### Results for crystals of space group Cmmm: volumes per atom

Calculations with HSE06 in the unnamed code yield the volumes per atom of the 16 crystals of space group Cmmm in the table. No calculation is needed for the mean atomic mass, which follows from the formula.

| crystal | mean atomic mass (u) | volume per atom (Å³) |
|---|---|---|
| Ba3Cu | 119 | 56.824 |
| AlGaCu10Hg4 | 96 | 14.541 |
| Ba3Co | 118 | 48.251 |
| VW | 117 | 14.465 |
| SrCu2O3 | 44 | 13.305 |
| BaNi3O4 | 47 | 14.784 |
| V5Ru | 59 | 12.949 |
| BaCo2O3 | 51 | 14.687 |
| TiW | 116 | 15.964 |
| InWO4 | 60 | 11.940 |
| AlWSe4 | 88 | 22.380 |
| V5Au | 75 | 13.662 |
| Ba3Ni | 118 | 50.746 |
| IrRuO4 | 60 | 10.319 |
| NbRu | 97 | 15.547 |
| Ta2Se5 | 108 | 28.095 |

At the extremes of volume per atom stand Ba3Cu with 56.824 Å³ and IrRuO4 with 10.319 Å³. As a tendency, crystals whose volume per atom is larger also have a higher mean atomic mass.

An exception is AlWSe4: its volume per atom is larger than that of VW (22.380 Å³ against 14.465 Å³), yet its mean atomic mass is lower (88 u against 117 u). A mean volume per atom of 37.058 Å³ holds for the 5 crystals that contain barium, and one of 15.742 Å³ for the others.